**Calculated density and c-axis product of resistivity and mean free path of crystals of two elements**

Using VASP, the density and c-axis product of resistivity and mean free path of 6 crystals of two elements were calculated with PBE. The results are tabulated below.

| crystal | structure | density (g/cm³) | c-axis product of resistivity and mean free path (×10⁻¹⁶ Ω m²) |
|---|---|---|---|
| V2N | rutile | 5.97 | 8.574 |
| CaAg | CsCl type | 4.76 | 9.416 |
| PtPb | NiAs type | 14.50 | 13.727 |
| LiBi | P4/mmm | 7.45 | 15.517 |
| Al2Ir | P4/mmm | 7.90 | 15.962 |
| ZrS | P4/nmm | 5.68 | 23.852 |

The density and the c-axis product of resistivity and mean free path do not appear to be related in any clear way here. PtPb shows the highest density of the table and CaAg the lowest.